### Calculated effective hole mass and minimum direct gap for crystals that contain antimony

Using VASP 6.6.1 and LDA, I worked out the effective hole mass and minimum direct gap of 8 crystals that contain antimony. The results are gathered in the table. Before these calculations, I had relaxed the crystal structures with r2SCAN. The mean atomic mass in the table follows from the formula alone, not from any calculation.

| crystal | structure | hole mass (mₑ) | mean atomic mass (u) | minimum direct gap (eV) |
|---|---|---|---|---|
| Cs2BiSbO4 | C2 | 3.74 | 83 | 2.218 |
| Ba4Y2ScSbSe10 | Cm | 1.98 | 94 | 1.254 |
| K2BiSbO4 | C2 | 1.56 | 59 | 1.668 |
| Sr2Sb2S3O2 | C2/m | 0.59 | 61 | 1.090 |
| Sr3Si2Sb4 | C2/c | 0.28 | 90 | 0.474 |
| Al5GaSb2P4 | Cm | 0.27 | 48 | 0.583 |
| Sr2Ca2BiSbO | I4mm | 0.22 | 86 | 0.820 |
| BaSrCa2Sb2O | I4mm | 0.20 | 81 | 0.567 |

I see a general tendency for the effective hole mass to be larger when the minimum direct gap is larger. It is a tendency, not a law. The tendency does not hold for Sr2Ca2BiSbO compared with Sr3Si2Sb4. Although the minimum direct gap of Sr2Ca2BiSbO is larger (0.820 eV against 0.474 eV), its effective hole mass, 0.22 mₑ, is smaller than the 0.28 mₑ of Sr3Si2Sb4. If I sort the table by effective hole mass, Cs2BiSbO4 comes out on top at 3.74 mₑ and BaSrCa2Sb2O at the bottom at 0.20 mₑ. Averaging the effective hole mass gives 0.32 mₑ for the 4 crystals that contain strontium and 1.89 mₑ for all the others.